For 8 films with (0001) faces, the table gives minimum direct gap, electron affinity and ionisation energy as calculated with HSE06@PBE in GPAW. All structures come from an earlier relaxation with PBEsol, a different method.

| crystal | crystal structure | film | minimum direct gap (eV) | electron affinity (eV) | ionisation energy (eV) |
|---|---|---|---|---|---|
| C(0001) | P6_3/mmc | 6.2 Å, H-capped | 3.4 | 0.76 | 4.13 |
| La2O3(0001) | P-3m1 | 6.0 Å | 5.5 | 1.26 | 6.69 |
| K3Sb(0001) | P6_3/mmc | 16.0 Å | 1.0 | 1.72 | 2.72 |
| AlGaO3(0001) | R-3 | 8.8 Å | 5.5 | 2.44 | 7.96 |
| Si(0001) | P6_3/mmc | 12.6 Å, H-capped | 2.0 | 3.54 | 4.86 |
| Si5Se2O8(0001) | – | 9 Å, Se at the surface | 3.6 | 3.61 | 7.17 |
| SiSn(0001) | P6_3/mmc | 6.9 Å, H-capped | 1.3 | 3.65 | 4.97 |
| SiO2(0001) | P3_221 | 16.3 Å | 5.8 | 4.00 | 9.76 |

In most cases, the minimum direct gap is larger where the ionisation energy is higher. SiSn(0001) runs against this: its ionisation energy is higher than that of C(0001) (4.97 eV against 4.13 eV), yet its minimum direct gap, 1.3 eV, is smaller than the 3.4 eV of C(0001).